The table lists minimum direct gaps for 16 crystals that contain tellurium, calculated at the HSE06 level with the unnamed plane-wave code. All crystal structures had been relaxed with PBE prior to these calculations. The column of mean atomic mass follows directly from each formula.

```
crystal             mean atomic mass (u)  minimum direct gap (eV)
LiYTeSe (P3m1)                     75.60                    2.676
BaZrAg2Te4 (Cmm2)                 119.34                    2.247
Mg2Zn3Te3Se2 (R3m)                 78.55                    1.583
Sn4PbTe2S3 (R3m)                  103.34                    0.349
Pb6Te3SeS2 (P31m)                 147.42                    1.448
ZnHg2Te3 (C2)                     141.56                    1.474
KFeTe2 (C2/c)                      87.54                    1.406
WTeO6 (P4mm)                       50.93                    2.630
Mg3TeS2 (P3m1)                     44.11                    2.115
MgPb2TeO6 (Fm-3m)                  66.23                    4.003
Sc2GeTe3Se (Imm2)                  89.19                    1.023
ZnHg2Pb3Te6 (P3m1)                154.48                    0.826
LiInTeSe (P3m1)                    82.08                    1.222
ReTeS (F-43m)                     115.29                    1.145
Ba2MgTeO6 (Fm-3m)                  52.26                    3.526
NaSrLaTeO6 (F-43m)                 47.31                    5.122
```

Crystals with a higher mean atomic mass mostly have a smaller minimum direct gap. BaZrAg2Te4 and LiInTeSe run against this trend. The mean atomic mass of BaZrAg2Te4 is higher (119.34 u against 82.08 u), but its minimum direct gap is larger (2.247 eV against 1.222 eV).

A further exception is Pb6Te3SeS2: its mean atomic mass is higher than that of Sn4PbTe2S3 (147.42 u vs. 103.34 u), yet its minimum direct gap is larger (1.448 eV vs. 0.349 eV). A mean minimum direct gap of 3.820 eV holds for the 4 crystals that contain oxygen, compared with 1.460 eV for the others.